### Formation energy and maximum atomic spin moment for a set of crystals of three elements

I calculated formation energy and maximum atomic spin moment for 9 crystals of three elements with PBEsol, using GPAW. The results are collected in the table below. Unlike the other values, the mean atomic mass follows from the formula alone.

```
crystal    structure  formation energy (eV/atom)  max. spin moment of an atom (μB)  mean atomic mass (u)
TaVO4        P-42_1m                       −2.64                               1.7                  49.3
CuAs2O4     P4_2/mbc                       −0.98                               0.6                  39.6
V2CdSe4       spinel                       −0.58                               1.8                  75.7
Mn3Fe3Si2      P-6m2                       −0.28                               1.4                  48.6
Co3NiGe2          Pm                       −0.24                               0.7                  63.5
Fe3Co4Ni5     P4/mmm                       −0.04                               2.8                  58.1
Co2Ni2Cu        Immm                        0.04                               1.7                  59.8
MnFePt          P3m1                        0.10                               3.0                 102.0
Co4Ag3Pd        R-3m                        0.37                               1.8                  83.2
```

The largest value of formation energy in this set, 0.37 eV/atom, is that of Co4Ag3Pd. The smallest, −2.64 eV/atom, is that of TaVO4. In most cases I see a higher mean atomic mass go along with a higher formation energy.

An exception is Fe3Co4Ni5: its formation energy (−0.04 eV/atom) is higher than that of V2CdSe4 (−0.58 eV/atom), yet its mean atomic mass (58.1 u) is lower than that of V2CdSe4 (75.7 u). For the 4 crystals that contain cobalt, the formation energy averages 0.03 eV/atom. For all other crystals in the table it averages −0.88 eV/atom.